# Mean nearest-neighbour distance, minimum direct gap, surface energy and electron affinity computed for films with (001) faces that contain tellurium

The mean nearest-neighbour distance, minimum direct gap, surface energy and electron affinity of 8 films with (001) faces that contain tellurium are given in the table. All of them were obtained from calculations with PBEsol in GPAW.

\begin{tabular}{lrrrrrr}
\hline
crystal & crystal structure & film & mean nearest-neighbour distance (Å) & minimum direct gap (eV) & surface energy (J/m²) & electron affinity (eV) \\
\hline
SnTe2(001) & Pa-3 & 14.9 Å & 2.826 & 0.4 & 0.1 & 4.0 \\
PbTe(001) & rock salt & 6.4 Å & 2.986 & 1.1 & 0.2 & 3.3 \\
SnTe(001) & rock salt & 9.4 Å & 3.043 & 0.2 & 0.3 & 3.9 \\
RbHfAgTe3(001) & P2\_1/m & 10.0 Å & 2.907 & 0.7 & 0.3 & 4.3 \\
Te11Se(001) & C2 & 5.9 Å & 2.920 & 0.9 & 0.3 & 4.9 \\
KNaTe(001) & Pnma & 18.5 Å & 3.184 & 1.9 & 0.3 & 1.7 \\
PdPtTe4(001) & P2\_1/c & 6.6 Å & 2.674 & 0.4 & 0.3 & 4.6 \\
CaTe(001) & rock salt & 9.4 Å & 3.105 & 1.7 & 0.4 & 3.0 \\
\hline
\end{tabular}

The mean nearest-neighbour distance and the electron affinity mostly move in opposite directions here, with a larger mean nearest-neighbour distance usually meaning a smaller electron affinity. Compare Te11Se(001) with SnTe2(001): the mean nearest-neighbour distance is 2.920 Å for Te11Se(001) and 2.826 Å for SnTe2(001), so Te11Se(001) has the larger mean nearest-neighbour distance. Even so, its electron affinity of 4.9 eV is larger than the 4.0 eV of SnTe2(001).